### Bulk modulus, Fermi velocity and maximum zone-centre phonon frequency without LO shift of crystals of space group P4/mmm that contain molybdenum

The table lists the bulk modulus, Fermi velocity and maximum zone-centre phonon frequency without LO shift of 8 crystals of space group P4/mmm that contain molybdenum, calculated with HSE06 in the unnamed plane-wave code.

```json
[
  {"crystal": "Ti2NiMo", "bulk modulus (GPa)": 171.9, "mean Fermi velocity (×10⁵ m/s)": 4.0, "max. phonon at Γ, no LO shift (cm⁻¹)": 320.2},
  {"crystal": "InMo3", "bulk modulus (GPa)": 176.4, "mean Fermi velocity (×10⁵ m/s)": 4.2, "max. phonon at Γ, no LO shift (cm⁻¹)": 290.7},
  {"crystal": "Ti2GaMo", "bulk modulus (GPa)": 154.2, "mean Fermi velocity (×10⁵ m/s)": 4.8, "max. phonon at Γ, no LO shift (cm⁻¹)": 312.4},
  {"crystal": "Ti2AlMo", "bulk modulus (GPa)": 148.4, "mean Fermi velocity (×10⁵ m/s)": 4.9, "max. phonon at Γ, no LO shift (cm⁻¹)": 321.4},
  {"crystal": "Pt2WMo", "bulk modulus (GPa)": 317.0, "mean Fermi velocity (×10⁵ m/s)": 5.4, "max. phonon at Γ, no LO shift (cm⁻¹)": 227.1},
  {"crystal": "NbWMo2", "bulk modulus (GPa)": 273.1, "mean Fermi velocity (×10⁵ m/s)": 7.9, "max. phonon at Γ, no LO shift (cm⁻¹)": 279.8},
  {"crystal": "AlCu2Mo", "bulk modulus (GPa)": 172.3, "mean Fermi velocity (×10⁵ m/s)": 8.2, "max. phonon at Γ, no LO shift (cm⁻¹)": 301.7},
  {"crystal": "Rh2WMo", "bulk modulus (GPa)": 318.0, "mean Fermi velocity (×10⁵ m/s)": 8.6, "max. phonon at Γ, no LO shift (cm⁻¹)": 229.0}
]
```

Crystals with a higher maximum zone-centre phonon frequency without LO shift mostly have a lower bulk modulus. Ti2NiMo goes against this: its maximum zone-centre phonon frequency without LO shift is higher than that of Ti2GaMo (320.2 cm⁻¹ against 312.4 cm⁻¹), yet its bulk modulus is higher (171.9 GPa against 154.2 GPa). Of all entries, Rh2WMo has the highest bulk modulus, at 318.0 GPa, while Ti2AlMo has the lowest, at 148.4 GPa.